For 12 crystals that contain silicon, the mean nearest-neighbour distance and formation energy were calculated with PBE using VASP 6.6.1, and the results are collected in the table below. The mean atomic mass needs no calculation, since it follows from the formula alone.

| crystal | structure | mean nearest-neighbour distance (Å) | mean atomic mass (u) | formation energy (eV/atom) |
|---|---|---|---|---|
| Ag4SiCO6 | C2 | 1.68 | 47 | -0.9026 |
| SiC | NiAs type | 2.04 | 20 | 0.5141 |
| Si11C | Cm | 2.21 | 27 | 0.1226 |
| TiCoNiSi3 | R3m | 2.34 | 42 | -0.5179 |
| MnSi | zinc blende | 2.35 | 42 | 0.7137 |
| Co2Ni2SiGe | P3m1 | 2.35 | 56 | -0.3093 |
| Si13Ge | R3m | 2.37 | 31 | 0.0058 |
| Co3PtSi3Ge | R3 | 2.38 | 66 | -0.4113 |
| Si5Sn | Cmc2_1 | 2.40 | 43 | 0.1860 |
| Si8Ge3Sn | P3m1 | 2.41 | 47 | 0.0692 |
| Hf3Pd2Si3 | Cmcm | 2.53 | 104 | -0.8832 |
| YAgSi | P-62m | 2.78 | 75 | -0.6210 |

If the crystals are compared in pairs, the one with the higher formation energy usually has the lower mean atomic mass. Compare Si5Sn with Si13Ge: Si5Sn has the higher formation energy (0.1860 eV/atom against 0.0058 eV/atom) but the higher mean atomic mass (43 u against 31 u). At the top of the range for formation energy is MnSi, with 0.7137 eV/atom. At the bottom is Ag4SiCO6, with -0.9026 eV/atom. Not all of these crystals are necessarily obtainable in practice. Some exist only on paper, and calculations like these cannot settle the question.